# Films with (110) faces compared by surface energy and mean nearest-neighbour distance

We calculated the surface energy and mean nearest-neighbour distance of 20 films with (110) faces. The method was PBEsol, and the runs were done in Quantum ESPRESSO 7.5.

```
crystal        crystal structure    film  surface energy (J/m²)  mean nearest-neighbour distance (Å)
YAuPb(110)          half-Heusler   9.5 Å                  1.191                                2.866
CsF(110)               rock salt  10.5 Å                  0.273                                2.863
HgCdTe2(110)              Pmc2_1   4.0 Å                  0.181                                2.757
TiAu2(110)                I4/mmm   9.7 Å                  1.423                                2.745
PdPt(110)                 P4/mmm  17.5 Å                  2.117                                2.726
Cd2SeS(110)               P4/mmm  13.8 Å                  0.321                                2.702
ZrPdSn(110)         half-Heusler   6.7 Å                  1.905                                2.684
SrSi2(110)              I4_1/amd   7.8 Å                  0.815                                2.586
Ru(110)                      fcc   5.3 Å                  3.260                                2.552
InP(110)             zinc blende  16.6 Å                  0.692                                2.529
MgS(110)               rock salt   9.2 Å                  1.055                                2.509
NbP(110)                  I4_1md  10.6 Å                  2.512                                2.466
V(110)                       bcc   8.4 Å                  2.673                                2.457
TiNiSi(110)         half-Heusler   5.9 Å                  2.624                                2.316
ScN(110)               rock salt  14.2 Å                  2.948                                2.158
CdO(110)             zinc blende   5.4 Å                  0.835                                2.109
FeNiB(110)                  Fmmm   7.1 Å                  2.762                                2.029
Ba2MgSO6(110)              Fm-3m  11.0 Å                  1.039                                1.944
NbCoO4(110)                 C2/m   3.6 Å                  0.774                                1.836
SiO2(110)                 C222_1   4.3 Å                  0.553                                1.632
```

Sorting by surface energy does not sort the mean nearest-neighbour distance. The two look unrelated in this set of crystals. The surface energy of MgS(110) is 1.055 J/m². That of Ba2MgSO6(110) is 1.039 J/m², nearly the same. But their mean nearest-neighbour distance values, 2.509 Å and 1.944 Å, are clearly apart.